Point defects in crystals that contain oxygen and their calculated distance to the site's neighbours and change in volume per atom

The table below lists the distance to the site's neighbours and change in volume per atom of 9 point defects in crystals that contain oxygen, all calculated with r2SCAN in the unnamed plane-wave code.

| crystal | crystal structure | defect | mean distance to neighbours (Å) | change in volume (%) |
|---|---|---|---|---|
| YAlO3 | Pnma | 4.17% P | 2.22 | 4.46 |
| ScTaO4 | Pc | 12.5% F | 2.17 | 1.47 |
| Al2O3 | R-3c | 2.38% Br | 2.29 | 4.20 |
| AlSi2O6 | C222 | Ge-doped, cell of 36 atoms | 1.73 | -0.67 |
| Ba2YCu3O7 | Pmmm | 8.33% In | 2.08 | 1.95 |
| Zn2In2CdO6 | R3m | Au-doped, cell of 44 atoms | 2.21 | 1.16 |
| NiO | rock salt | 3.7% Au | 2.30 | 1.54 |
| Ca2CuO3 | Immm | F-doped, cell of 30 atoms | 2.02 | 1.13 |
| LiVMnO4 | Cmcm | 12.5% N | 1.77 | -3.07 |

Of all the crystals in the table, NiO with 3.7% Au has the largest distance to the site's neighbours, 2.30 Å, and Ge-doped AlSi2O6 the smallest, 1.73 Å. If we compare two crystals, the one with the larger distance to the site's neighbours will in most cases also have the larger change in volume per atom. Au-doped Zn2In2CdO6 and Ba2YCu3O7 with 8.33% In go against this. Although Au-doped Zn2In2CdO6 has the larger distance to the site's neighbours of the two (2.21 Å and 2.08 Å), its change in volume per atom of 1.16 % is smaller than the 1.95 % of Ba2YCu3O7 with 8.33% In. Compare also NiO with 3.7% Au with YAlO3 with 4.17% P: with 2.30 Å against 2.22 Å, the distance to the site's neighbours of NiO with 3.7% Au is larger, and still the change in volume per atom of NiO with 3.7% Au is smaller, at 1.54 % against 4.46 % for YAlO3 with 4.17% P. With distances to the site's neighbours of 2.22 Å and 2.21 Å, YAlO3 with 4.17% P and Au-doped Zn2In2CdO6 are almost alike in this respect, yet the change in volume per atom is 4.46 % for the one and 1.16 % for the other.